This table holds calculated formation energy, volume per atom and band gap for 7 crystals that contain potassium. The method was PBEsol, and the program VASP.

```
crystal            formation energy (eV/atom)  volume per atom (Å³)  band gap (eV)
KCrBiO3 (Imm2)                        −1.2937                  14.7           0.00
K5AuP2 (P6_3/mmc)                     −0.3722                  31.6           0.52
KPt2Se3 (R-3m)                        −0.6196                  25.3           0.86
KLaHfTiO6 (F-43m)                     −3.2148                  12.6           2.36
K4SnI6 (Pbam)                         −1.3523                  40.2           2.53
KNaGa2O4 (P1)                         −1.8280                  11.4           2.95
KAlSiO4 (P31c)                        −2.8586                  14.5           4.52
```

A larger volume per atom mostly goes together with a higher formation energy in this table. An exception is found in K4SnI6 and KPt2Se3: the volume per atom of K4SnI6 is larger (40.2 Å³ against 25.3 Å³), but its formation energy of −1.3523 eV/atom is lower than the −0.6196 eV/atom of KPt2Se3. The volume per atom of KCrBiO3 is 14.7 Å³ and that of KAlSiO4 is 14.5 Å³, almost equal. Their formation energy, however, differs clearly: −1.2937 eV/atom against −2.8586 eV/atom.